I used VASP with PBE to calculate the volume per atom and density for 6 crystals of the WC type that contain tellurium. The table gives the values I obtained. The mean atomic mass in the table is not a result of my calculations. It follows directly from the formula of each crystal.

\begin{tabular}{lrrr}
\hline
crystal & volume per atom (Å³) & density (g/cm³) & mean atomic mass (u) \\
\hline
BTe & 16.9 & 6.78 & 69.20 \\
BeTe & 20.5 & 5.53 & 68.31 \\
WTe & 20.6 & 12.53 & 155.72 \\
NbTe & 21.8 & 8.40 & 110.25 \\
CdTe & 30.1 & 6.62 & 120.00 \\
BiTe & 33.1 & 8.45 & 168.29 \\
\hline
\end{tabular}

There is a rough trend in the table. The crystals with a higher density usually also have a higher mean atomic mass. An example that breaks the pattern is BTe compared with CdTe. Its density (6.78 g/cm³) is higher than that of CdTe (6.62 g/cm³), and still its mean atomic mass (69.20 u) is lower than the 120.00 u of CdTe. The density ranges from 5.53 g/cm³ for BeTe to 12.53 g/cm³ for WTe.